This table holds calculated values of the densities of states near the Fermi level for 13 crystals of space group P-6m2 that contain carbon, obtained with PBE in Quantum ESPRESSO. A relaxation with PBEsol provides the crystal structures used here. The formula fixes the mean atomic mass, so this column does not depend on the calculations.

```
crystal    DOS within 0.2 eV of the Fermi level (states/eV per atom)  mean atomic mass (u)
Na2InBC2                                                        0.23                 32.61
Ti4AlCdC2                                                       0.51                 44.36
Na2TlBC2                                                        0.26                 47.53
Ca3ZrAs2C                                                       0.40                 53.33
NbMo2CN2                                                        0.29                 54.14
ZrTiMoC                                                         0.92                 61.76
TaNb2CN2                                                        0.41                 67.80
Nb2WCN2                                                         0.27                 68.28
Hf2Mo2CN3                                                       0.49                 75.36
Ta2NbCN2                                                        0.40                 82.47
ZrTiWC                                                          0.84                 83.74
Hf2W2CN3                                                        0.45                 97.34
TaW4C5                                                          0.26                 97.64
```

We find no clear connection between the mean atomic mass and the density of states near the Fermi level of these crystals. Although Ta2NbCN2 and ZrTiWC share almost the same mean atomic mass (82.47 u and 83.74 u), their density of states near the Fermi level is clearly different, 0.40 states/eV per atom and 0.84 states/eV per atom. The 3 crystals that contain titanium have a mean density of states near the Fermi level of 0.76 states/eV per atom, the others a mean of 0.35 states/eV per atom.